We calculated the substitution energy, distance to the site's neighbours and change in volume per atom of 20 indium-doped crystals with PET-OMat-S, using UPET, and collected the results in the table below.

```
crystal,crystal structure,defect,substitution energy (eV),mean distance to neighbours (Å),change in volume (%)
Sc2Si2O7,C2/m,"In-doped, cell of 33 atoms",5.1,2.2093,0.9
ZnCu2SiSe4,Pmn2_1,"In-doped, cell of 32 atoms",0.9,2.6885,2.0
ZrGeO4,P4/nbm,"In-doped, cell of 24 atoms",2.3,2.0731,4.2
MgSiP2,I-42d,"In-doped, cell of 40 atoms",1.1,2.5974,0.3
GaAlAs2,P-4m2,"In-doped, cell of 32 atoms",0.3,2.6362,1.3
Si14GePb,P-42m,"In-doped, cell of 32 atoms",0.8,2.5787,2.0
Si3GeSnC3,P3m1,"In-doped, cell of 32 atoms",0.0,2.8037,1.0
Ge3N4,P6_3/m,"In-doped, cell of 28 atoms",2.3,2.0615,3.4
ZnSnO3,R3c,"In-doped, cell of 40 atoms",1.3,2.1826,0.6
CdSnPb4Te6,P-3m1,"In-doped, cell of 36 atoms",0.3,3.2167,-0.7
Al3CuAg,P3m1,"In-doped, cell of 30 atoms",1.5,2.9100,2.8
SnPb3S4,Cmmm,"In-doped, cell of 32 atoms",0.4,3.0052,-0.6
NbCrMo2N4,P-6m2,"In-doped, cell of 32 atoms",3.5,2.2992,4.9
Ga6Sb5As,Pmm2,"In-doped, cell of 24 atoms",0.2,2.8169,1.7
Hf3Sn3N8,R-3m,"In-doped, cell of 28 atoms",1.0,2.2965,0.6
PtSi,Pnma,"In-doped, cell of 32 atoms",3.2,2.8040,2.4
Zn2SiGeAs4,I-4,"In-doped, cell of 32 atoms",0.3,2.6101,2.1
NaAgSn,P6_3/mmc,"In-doped, cell of 36 atoms",0.1,3.1848,0.1
SiC,zinc blende,"In-doped, cell of 32 atoms",4.0,2.1567,3.4
Co,fcc,"In-doped, cell of 27 atoms",0.8,2.6066,3.2
```

Among these crystals, the distance to the site's neighbours was largest for In-doped CdSnPb4Te6, with 3.2167 Å, and smallest for In-doped Ge3N4, with 2.0615 Å. In general, a larger distance to the site's neighbours went together with a lower substitution energy, although not in every case.

Against this tendency, the distance to the site's neighbours of In-doped PtSi (2.8040 Å) exceeded that of In-doped Si14GePb (2.5787 Å), while the substitution energy of In-doped PtSi, at 3.2 eV, was higher than that of In-doped Si14GePb, at 0.8 eV. A close match in distance to the site's neighbours between In-doped ZnSnO3 (2.1826 Å) and In-doped SiC (2.1567 Å) was not reflected in the substitution energy, which was 1.3 eV and 4.0 eV, respectively.

All defects were neutral. Defect energies were calculated with the pure elements as the source and sink of exchanged atoms.